For 13 crystals of three elements I calculated the volume per atom and density with PBEsol, using SIESTA. The results are in the table.

| crystal | volume per atom (Å³) | density (g/cm³) |
|---|---|---|
| RbLi4La (P6/mmm) | 34.5 | 2.0 |
| Zn3CdTe4 (Pmm2) | 30.1 | 5.6 |
| SiGe3Sn4 (Pm) | 28.6 | 5.2 |
| PbSnS2 (P4/mmm) | 25.2 | 6.4 |
| TiZnCl6 (R-3) | 20.9 | 3.2 |
| Zn5Se2S3 (R3m) | 20.4 | 4.7 |
| HfWO5 (I4mm) | 19.0 | 5.5 |
| Ag3Pd3Sn2 (P-6m2) | 17.0 | 10.8 |
| TaGaC2 (P6_3mc) | 13.5 | 8.5 |
| Y2AuO4 (I4/mmm) | 13.4 | 7.8 |
| FeCo2Pd5 (Pm) | 13.3 | 11.0 |
| Nb3Si3C5 (Cm) | 10.6 | 6.0 |
| TaVN2 (P-6m2) | 9.6 | 11.2 |

The volume per atom and the density tended to move in opposite directions: where the volume per atom was larger, the density was mostly lower. This did not hold for Ag3Pd3Sn2 compared with Nb3Si3C5. With a larger volume per atom of 17.0 Å³ against 10.6 Å³, Ag3Pd3Sn2 still had a higher density, 10.8 g/cm³ against 6.0 g/cm³. The higher density of Ag3Pd3Sn2 despite its larger volume per atom came down to atomic mass. Its atoms averaged 110 u, while those of Nb3Si3C5 averaged 38 u, and density is mean atomic mass divided by volume per atom.